Crystals of four elements and their calculated mean nearest-neighbour distance, band gap and transverse speed of sound

The table lists the mean nearest-neighbour distance, band gap and transverse speed of sound of 14 crystals of four elements, as calculated with r2SCAN in GPAW. Unlike the other columns, the mean atomic mass is not calculated but taken from the formula.

| crystal | mean nearest-neighbour distance (Å) | band gap (eV) | transverse speed of sound (km/s) | mean atomic mass (u) |
|---|---|---|---|---|
| MgCdHgSe3 (P3m1) | 2.62 | 0.7 | 1.64 | 96 |
| Mg2SiGeP4 (I-4) | 2.34 | 1.7 | 3.70 | 34 |
| Al4Bi2SbAs (P-42m) | 2.60 | 0.8 | 2.47 | 90 |
| ZnAlAsS (R3m) | 2.36 | 1.8 | 3.22 | 50 |
| Li3NbTe3Se (R3m) | 2.55 | 1.8 | 1.17 | 72 |
| AlGaInP3 (P3m1) | 2.39 | 1.5 | 3.45 | 51 |
| ZnSiAsP (I2_12_12_1) | 2.32 | 1.4 | 3.64 | 50 |
| Ga2AgAsSe2 (I-4m2) | 2.48 | 0.3 | 2.09 | 80 |
| CsKMgTe2 (P-4m2) | 3.21 | 1.8 | 1.38 | 90 |
| GaIn2AsP2 (Imm2) | 2.45 | 1.0 | 2.80 | 73 |
| Cd2Hg2SeS3 (Pmm2) | 2.57 | 0.5 | 1.56 | 100 |
| Cd2SnPbP4 (I-4) | 2.55 | 0.2 | 2.34 | 84 |
| Ga3InAsP3 (P3m1) | 2.41 | 1.1 | 3.18 | 61 |
| NaAl2AgSe4 (I-4) | 2.48 | 2.3 | 1.81 | 63 |

In most cases, the crystals with a larger mean nearest-neighbour distance are those with a lower transverse speed of sound. An exception is found in MgCdHgSe3 and Li3NbTe3Se: although the mean nearest-neighbour distance of MgCdHgSe3 is larger (2.62 Å against 2.55 Å), its transverse speed of sound is higher than that of Li3NbTe3Se (1.64 km/s against 1.17 km/s). The transverse speed of sound ranges from 1.17 km/s for Li3NbTe3Se to 3.70 km/s for Mg2SiGeP4. For the 6 crystals that contain phosphorus, the transverse speed of sound averages 3.19 km/s. The other crystals average 1.92 km/s.